Using VASP at the PBE level, we obtain the distance to the site's neighbours, change in volume per atom, maximum gap near the Fermi level and substitution energy for 10 point defects in crystals that contain magnesium. The table below summarizes them.

| crystal | crystal structure | defect | mean distance to neighbours (Å) | change in volume (%) | max. gap near the Fermi level (eV) | substitution energy (eV) |
|---|---|---|---|---|---|---|
| SrMgF4 | Cmc2_1 | Li-doped, cell of 24 atoms | 2.0550 | −0.7 | 6.79 | 5.3 |
| MgAl2O4 | spinel | Na-doped, cell of 28 atoms | 2.1019 | 2.3 | 4.56 | 4.8 |
| Mg3ZnO4 | Cmmm | Li-doped, cell of 32 atoms | 2.1814 | −0.9 | 3.58 | 0.2 |
| MgAlGaO4 | Imma | Na-doped, cell of 28 atoms | 2.1309 | 2.4 | 3.41 | 4.6 |
| Mg4ZnO5 | R-3m | Li-doped, cell of 40 atoms | 2.1748 | −0.4 | 3.30 | 3.0 |
| Mg2SeS | P3m1 | Cl-doped, cell of 32 atoms | 2.6557 | 1.0 | 2.44 | 1.2 |
| MgZnO2 | R-3m | F-doped, cell of 28 atoms | 2.2904 | 3.1 | 2.04 | 0.9 |
| Mg2Zn3O5 | Cm | Ga-doped, cell of 30 atoms | 1.9129 | 0.9 | 1.43 | 0.0 |
| MgCdTe2 | P3m1 | Cl-doped, cell of 36 atoms | 2.8699 | 0.2 | 1.12 | 0.2 |
| MgTe2 | Pa-3 | I-doped, cell of 24 atoms | 3.0635 | 0.8 | 0.46 | 0.1 |

- A larger maximum gap near the Fermi level tends to go with a higher substitution energy in this table.
- Compare Li-doped Mg3ZnO4 with Cl-doped Mg2SeS. The maximum gap near the Fermi level of Li-doped Mg3ZnO4 is larger (3.58 eV against 2.44 eV), while its substitution energy is lower (0.2 eV against 1.2 eV).
- Li-doped SrMgF4 shows the largest maximum gap near the Fermi level in the table (6.79 eV), while I-doped MgTe2 shows the smallest (0.46 eV).

Throughout, the defects are neutral, and the pure elements serve as the reference for the atoms that are exchanged.